The following values of the volume per atom and density refer to 10 crystals of space group I4/mmm that contain oxygen and were obtained from PBE calculations performed with VASP 6.6.1. While the other quantities are calculated, the mean atomic mass is fixed by the chemical formula.

```
crystal  volume per atom (Å³)  mean atomic mass (u)  density (g/cm³)
La5O                     39.9                 118.4             4.93
La2Y2O                   30.2                  94.3             5.18
LaGdO2                   21.9                  82.0             6.22
Zn3O                     13.7                  53.0             6.45
MgZn4O                   19.5                  50.3             4.29
SbO4                     13.7                  37.2             4.51
Zn2HO4                    9.0                  28.0             5.15
Al6O                     17.5                  25.4             2.41
Mg2O5                    13.1                  18.4             2.32
Li2O                      8.2                  10.0             2.01
```

The largest volume per atom in the table belongs to La5O (39.9 Å³), the smallest to Li2O (8.2 Å³). A tendency can be seen for the mean atomic mass to be higher in those crystals whose volume per atom is larger. One departure from this pattern concerns Al6O and Zn3O. The volume per atom of Al6O is larger (17.5 Å³ against 13.7 Å³), while its mean atomic mass is lower (25.4 u against 53.0 u). Separating the 3 crystals that contain lanthanum from the others gives mean volume per atom values of 30.7 Å³ and 13.5 Å³ respectively.